**Computed effective electron mass, band gap and effective hole mass in a set of crystals that contain strontium**

Calculations with revPBE in SIESTA gave the effective electron mass, band gap and effective hole mass of 6 crystals that contain strontium, which are collected in the table. The structures used were those relaxed previously with PBEsol, a separate method. The mean atomic mass requires no calculation of the kind described here. It is fixed by the formula.

```
crystal      structure  electron mass (mₑ)  mean atomic mass (u)  band gap (eV)  hole mass (mₑ)
SrLi2TaNbO7       I4mm               0.430                    41            1.6             1.6
Sr3HfSnO7         I4mm               0.466                    56            3.1             1.4
SrLi2Ta2O7      I4/mmm               0.421                    48            2.2             1.5
SrLi2Nb2O7      I4/mmm               0.408                    33            1.5             1.7
SrLi2TaNbO7     P4/mmm               0.408                    41            1.6             1.8
SrCaPt3O8          R3m               1.722                    65            0.8             2.5
```

Among these crystals the effective hole mass is largest for SrCaPt3O8 (2.5 mₑ) and smallest for Sr3HfSnO7 (1.4 mₑ). As a tendency, the crystals whose effective hole mass is larger show a smaller band gap. An exception is found in SrLi2TaNbO7 (P4/mmm) and SrLi2Nb2O7: the effective hole mass of SrLi2TaNbO7 (P4/mmm) is larger (1.8 mₑ against 1.7 mₑ), but its band gap of 1.6 eV is larger than the 1.5 eV of SrLi2Nb2O7.

Measured band gaps are usually larger than those obtained with revPBE.